## Crystals of space group P2/m that contain oxygen: density, Poisson's ratio and formation energy

The calculations cover 9 crystals of space group P2/m that contain oxygen. They were run with MACE-MPA-0 in MACE 0.3.16. The table collects the resulting density, Poisson's ratio and formation energy.

```
crystal     density (g/cm³)  Poisson's ratio  formation energy (eV/atom)
Hf3GeO8                 8.5            0.288                     -3.1706
SrZrNbPbO6              6.8            0.319                     -2.7229
SiGe2SnO8               5.8            0.255                     -1.9749
BaSrAs4O12              4.9            0.285                     -1.9231
GeSn3O8                 6.5            0.284                     -1.7847
MgZn4CdO6               6.4            0.348                     -1.5792
GaIn3Cu4O8              6.1            0.358                     -1.3031
InCu7O4                 6.1            0.430                     -0.5037
Cu2PdPtO4               8.9            0.387                     -0.5014
```

Crystals with a higher Poisson's ratio mostly have a higher formation energy as well. This is a tendency, not a strict rule. Compare SrZrNbPbO6 with GeSn3O8. The Poisson's ratio of SrZrNbPbO6 is higher, 0.319 against 0.284. But the formation energy of SrZrNbPbO6 is lower, -2.7229 eV/atom against -1.7847 eV/atom. Hf3GeO8 and BaSrAs4O12 have nearly the same Poisson's ratio: 0.288 and 0.285. Their formation energy differs clearly: -3.1706 eV/atom against -1.9231 eV/atom.